Band gaps of crystals that contain sulfur

For 12 crystals that contain sulfur, the band gaps given below were obtained from PBEsol+D3(BJ) calculations carried out in Quantum ESPRESSO. The calculations were performed on structures relaxed beforehand with r2SCAN. The mean atomic mass is included for reference. It is derived from the formula rather than from the calculations.

\begin{tabular}{lrrr}
\hline
crystal & structure & mean atomic mass (u) & band gap (eV) \\
\hline
Cd4SeS3 & P-43m & 78 & 0.764 \\
MgZn2CdS4 & P3m1 & 49 & 1.539 \\
Mg2Zn2CdS5 & I-4m2 & 45 & 1.972 \\
SnS2 & Fd-3m & 61 & 1.120 \\
CaSO4 & Cmcm & 23 & 6.122 \\
Hg6TeSeS4 & P3m1 & 128 & 0.000 \\
La4SeS3O4 & Cm & 66 & 1.076 \\
ZnCuTeS & R3m & 72 & 0.000 \\
MgCd2HgS4 & I-42m & 72 & 1.048 \\
Cd2HgTe2S & Imm2 & 119 & 0.000 \\
SrS2 & I4/mmm & 51 & 1.500 \\
Na2SO4 & Fddd & 20 & 5.195 \\
\hline
\end{tabular}

Band gap and mean atomic mass are negatively correlated in this set: crystals whose band gap is larger mostly have a lower mean atomic mass. The trend does not hold for Cd4SeS3 and ZnCuTeS. Although the band gap of Cd4SeS3, 0.764 eV, is larger than that of ZnCuTeS, 0.000 eV, the mean atomic mass of Cd4SeS3 (78 u) is higher than that of ZnCuTeS (72 u). Separating the 3 crystals that contain oxygen from the others gives mean band gaps of 4.131 eV and 0.883 eV, respectively. Band gaps calculated with PBEsol+D3(BJ) are usually smaller than measured ones.